### Crystals of two elements: calculated Fermi velocity and density of states near the Fermi level

Consider the 12 crystals of two elements in the table below, whose Fermi velocity and density of states near the Fermi level have been obtained from PBEsol calculations run in FLEUR MaX-R8.1. We start from structures that had already been relaxed with PBE. Only the mean atomic mass does not stem from the calculations, since the formula already determines it.

| crystal | mean Fermi velocity (×10⁵ m/s) | mean atomic mass (u) | DOS within 0.2 eV of the Fermi level (states/eV per atom) |
|---|---|---|---|
| NiS (NiAs type) | 3.338 | 45 | 0.66 |
| AgSn3 (P-6m2) | 9.535 | 116 | 0.47 |
| Ni2Pt (Immm) | 2.626 | 104 | 1.54 |
| HfH2 (I4/mmm) | 4.768 | 60 | 0.18 |
| MnNi (CsCl type) | 3.552 | 57 | 0.76 |
| IrRu (P4/mmm) | 6.692 | 147 | 0.93 |
| CuO (P4_2/mmc) | 2.997 | 40 | 0.55 |
| TaB2 (P6/mmm) | 8.627 | 68 | 0.34 |
| CrN (rock salt) | 2.161 | 33 | 1.26 |
| GaPb (I-4m2) | 10.162 | 138 | 0.60 |
| ZrPt (CsCl type) | 5.390 | 143 | 1.05 |
| PdBi2 (I4/mmm) | 8.259 | 175 | 0.44 |

The Fermi velocity ranges from 2.161 ×10⁵ m/s for CrN up to 10.162 ×10⁵ m/s for GaPb. The Fermi velocity and the mean atomic mass tend to rise together: where the Fermi velocity is higher, the mean atomic mass is usually higher too. AgSn3 and IrRu go against this tendency. AgSn3 has the higher Fermi velocity (9.535 ×10⁵ m/s against 6.692 ×10⁵ m/s), yet its mean atomic mass is lower: 116 u against 147 u. A second exception appears when MnNi is compared with Ni2Pt. MnNi has the higher Fermi velocity (3.552 ×10⁵ m/s against 2.626 ×10⁵ m/s), yet its mean atomic mass of 57 u is lower than the 104 u found for Ni2Pt. Averaging the Fermi velocity over the 3 crystals that contain nickel gives 3.172 ×10⁵ m/s, compared with 6.510 ×10⁵ m/s for the rest.